## Results for crystals of three elements: maximum zone-centre phonon frequency without LO shift, elastic constant C44 and shear modulus

For 13 crystals of three elements, the table gives the maximum zone-centre phonon frequency without LO shift, elastic constant C44 and shear modulus as calculated with SevenNet-l3i5 in SevenNet. The mean atomic mass requires no calculation of the crystal. It follows from the formula alone.

| crystal | structure | max. phonon at Γ, no LO shift (cm⁻¹) | C44 (GPa) | shear modulus (GPa) | mean atomic mass (u) |
|---|---|---|---|---|---|
| Hf2NiRu | Heusler | 115 | 32.03 | 28.9 | 129.2 |
| La3YO | Pm-3m | 194 | 12.97 | 15.4 | 104.3 |
| Mg5ZnSe6 | R3 | 290 | 15.75 | 17.5 | 55.1 |
| Ga5AsP4 | R3m | 341 | 32.47 | 36.9 | 54.7 |
| Ti6NO | P-31c | 488 | 65.26 | 65.3 | 39.7 |
| HfSiO4 | F-43m | 1053 | 29.22 | 22.3 | 45.1 |
| La2Mn2O7 | Fd-3m | 538 | 77.79 | 71.0 | 45.4 |
| GeSnPb2 | P3m1 | 207 | 3.31 | 5.4 | 151.4 |
| AlNiRu2 | Heusler | 274 | 100.45 | 56.8 | 72.0 |
| Ni8Si7Ge | R3 | 364 | 24.81 | 28.9 | 46.2 |
| KPbCl3 | cubic perovskite | 127 | 4.16 | 8.5 | 70.5 |
| In6AsN5 | P31m | 499 | 32.67 | 36.6 | 69.5 |
| ZrVC2 | P4/mmm | 619 | 120.27 | 154.7 | 41.5 |

No crystal here exceeds ZrVC2 in elastic constant C44, and none falls below GeSnPb2. As a tendency, the shear modulus is higher in those crystals whose elastic constant C44 is higher. HfSiO4 and Ni8Si7Ge depart from this pattern. The elastic constant C44 is higher for HfSiO4 (29.22 GPa) than for Ni8Si7Ge (24.81 GPa), yet the shear modulus of HfSiO4, at 22.3 GPa, is lower than the 28.9 GPa found for Ni8Si7Ge.